## Density of states near the Fermi level and Fermi velocity of crystals of two elements

In this exercise we look at 16 crystals of two elements. Their density of states near the Fermi level and Fermi velocity were calculated with LDA, using VASP 6.6.1, and are listed in the table. The crystal structures were relaxed beforehand with PBE, a different method from the one used for these values. Unlike the other columns, the mean atomic mass is not calculated but taken from the formula.

| crystal | mean atomic mass (u) | DOS within 0.2 eV of the Fermi level (states/eV per atom) | mean Fermi velocity (×10⁵ m/s) |
|---|---|---|---|
| PtPb (NiAs type) | 201 | 0.53 | 7.45 |
| WMo (P2_1/m) | 140 | 0.55 | 7.20 |
| TaPd3 (I4/mmm) | 125 | 0.38 | 5.12 |
| InAs (rock salt) | 95 | 0.60 | 8.26 |
| Ni3Pt (R-3m) | 93 | 1.77 | 2.48 |
| ZnPd (P4/mmm) | 86 | 0.23 | 10.50 |
| Zr3Al (Cu3Au type) | 75 | 0.73 | 3.27 |
| NiAs (NiAs type) | 67 | 0.60 | 5.30 |
| Y2C (R-3m) | 63 | 0.95 | 2.18 |
| FeCo (CsCl type) | 57 | 0.90 | 3.25 |
| ScGa (CsCl type) | 57 | 0.47 | 3.94 |
| V3Ga (Cmmm) | 56 | 1.20 | 2.78 |
| LaC2 (I4/mmm) | 54 | 0.35 | 7.15 |
| AlCo (R-3m) | 43 | 1.03 | 3.21 |
| CoSi2 (fluorite) | 38 | 0.35 | 7.38 |
| NiO (rock salt) | 37 | 1.00 | 3.98 |

ZnPd has the highest Fermi velocity in the table, 10.50 ×10⁵ m/s, and Y2C the lowest, 2.18 ×10⁵ m/s. In most cases, a crystal with a higher Fermi velocity has a lower density of states near the Fermi level. Against this tendency, InAs has a higher Fermi velocity than TaPd3 (8.26 ×10⁵ m/s against 5.12 ×10⁵ m/s) and still a higher density of states near the Fermi level (0.60 states/eV per atom against 0.38 states/eV per atom).